Calculations with MACE-MPA-0 in MACE 0.3.16 supplied the elastic constant C12, volume per atom and minimum optical phonon frequency of the 9 crystals that contain magnesium shown in the table.

```
crystal      structure  C12 (GPa)  volume per atom (Å³)  min. optical phonon at Γ (cm⁻¹)
Mg2Co3Cu3C2      P-4m2      101.8                 11.20                            64.62
Mg4TeO7          F-43m       91.3                 13.66                            98.72
Lu2MgGa        Heusler       45.0                 23.16                            75.67
Mg3Si2GeP6        P31m       44.1                 22.14                            81.76
Mg3Sb2P4         P-43m       40.1                 25.53                            91.16
MgPbS2            R-3m       39.5                 22.35                            62.04
Li2Mg4CoAu        R-3m       30.6                 16.92                            72.66
Mg6Te5Se          P3m1       30.1                 33.22                            22.10
CaMg4Zr          P-6m2       26.8                 25.26                            74.19
```

Where the volume per atom is larger, the elastic constant C12 is usually lower. Take Lu2MgGa and Li2Mg4CoAu. The volume per atom of Lu2MgGa is larger, 23.16 Å³ against 16.92 Å³, but its elastic constant C12, 45.0 GPa, is higher than that of Li2Mg4CoAu, 30.6 GPa.